### Density and maximum zone-centre phonon frequency without LO shift for a set of crystals that contain yttrium

For 10 crystals that contain yttrium, we calculated the density and maximum zone-centre phonon frequency without LO shift with MACE-MPA-0 as implemented in MACE.

```
crystal	density (g/cm³)	max. phonon at Γ, no LO shift (cm⁻¹)
YAl4N5 (C2/m)	4.3	723
YNbO4 (P-42_1m)	5.0	768
YInB2N4 (Cm)	4.6	1222
LaLuY2O6 (P3m1)	6.9	555
Lu3YNi4Sb4 (P-43m)	8.9	208
YScAl2O6 (Fm-3m)	4.8	881
YSc2In2N5 (Imm2)	6.2	560
LaYScBiO6 (Pm)	6.1	583
Y2AlGa2N5 (I4mm)	5.7	821
YZnAlPd (F-43m)	6.5	209
```

On the whole, the density and the maximum zone-centre phonon frequency without LO shift move in opposite directions, with a higher density mostly matching a lower maximum zone-centre phonon frequency without LO shift. YScAl2O6 and YAl4N5 run against this tendency. YScAl2O6 has the higher density of the two (4.8 g/cm³ against 4.3 g/cm³), yet its maximum zone-centre phonon frequency without LO shift is higher (881 cm⁻¹ against 723 cm⁻¹). For the 4 crystals that contain nitrogen, the mean density is 5.2 g/cm³. The remaining crystals average 6.4 g/cm³. Calculations such as these cannot show whether every crystal in the set can be made. Some are known only on paper.